### Crystals of space group Pm-3m: effective electron mass, effective hole mass and band gap

Here we compare effective electron mass, effective hole mass and band gap for 9 crystals of space group Pm-3m. The values come from calculations with r2SCAN, run in VASP. The geometry was not relaxed here. That step used PBEsol beforehand.

```json
[
  {"crystal": "Na4IF3", "electron mass (mₑ)": 0.47, "hole mass (mₑ)": 1.46, "band gap (eV)": 5.33},
  {"crystal": "Ca4SO3", "electron mass (mₑ)": 0.50, "hole mass (mₑ)": 0.75, "band gap (eV)": 3.36},
  {"crystal": "Ba3MgS4", "electron mass (mₑ)": 0.23, "hole mass (mₑ)": 0.55, "band gap (eV)": 1.34},
  {"crystal": "Cs4ClF3", "electron mass (mₑ)": 0.43, "hole mass (mₑ)": 1.62, "band gap (eV)": 5.67},
  {"crystal": "K3NaI4", "electron mass (mₑ)": 0.35, "hole mass (mₑ)": 0.97, "band gap (eV)": 4.32},
  {"crystal": "Ca4S3O", "electron mass (mₑ)": 0.43, "hole mass (mₑ)": 0.79, "band gap (eV)": 2.65},
  {"crystal": "KNa3I4", "electron mass (mₑ)": 0.30, "hole mass (mₑ)": 0.86, "band gap (eV)": 4.33},
  {"crystal": "CaPb3Se4", "electron mass (mₑ)": 0.14, "hole mass (mₑ)": 0.12, "band gap (eV)": 0.58},
  {"crystal": "Ca3PbSe4", "electron mass (mₑ)": 0.15, "hole mass (mₑ)": 0.12, "band gap (eV)": 1.29}
]
```

Ca4SO3 has the largest effective electron mass in the table, at 0.50 mₑ. CaPb3Se4 has the smallest effective electron mass, at 0.14 mₑ. As a rule, a larger effective electron mass goes with a larger band gap. Some crystals may not follow it. Take Ca4SO3 and Cs4ClF3. Ca4SO3 has the larger effective electron mass, 0.50 mₑ against 0.43 mₑ. But its band gap is smaller, 3.36 eV against 5.67 eV.